**Crystals that contain tellurium compared by formation energy and density**

The table lists formation energy and density for 8 crystals that contain tellurium, calculated with LDA in Quantum ESPRESSO.

| crystal | structure | formation energy (eV/atom) | density (g/cm³) |
|---|---|---|---|
| CoTe2 | Pnnm | -0.2034 | 8.380 |
| Hg3Te2S | P3m1 | -0.1147 | 8.064 |
| LaPb3Te4 | Pm-3m | -0.6377 | 8.049 |
| ScNbTe4 | P-6m2 | -0.5932 | 6.781 |
| GaIn3Te4 | I-42m | -0.2441 | 6.763 |
| CaMoTe2Cl | I-4m2 | -0.6327 | 5.215 |
| Mg2ZnTe3 | I-4m2 | -0.6692 | 4.515 |
| Cs2TeCl6 | Fm-3m | -1.5343 | 3.928 |

There is a tendency for the density to be higher in crystals whose formation energy is higher. The tendency does not hold for GaIn3Te4 and LaPb3Te4. The formation energy of GaIn3Te4 is higher, at -0.2441 eV/atom against -0.6377 eV/atom, but its density is lower: 6.763 g/cm³ against 8.049 g/cm³. The highest density in the table belongs to CoTe2, at 8.380 g/cm³. At the other end is Cs2TeCl6, with 3.928 g/cm³. With a formation energy of -0.6377 eV/atom for LaPb3Te4 and -0.6327 eV/atom for CaMoTe2Cl, the two are close in formation energy. Their densities, 8.049 g/cm³ and 5.215 g/cm³, are clearly apart. With LDA, volumes tend to come out slightly too small, which makes the densities slightly too high.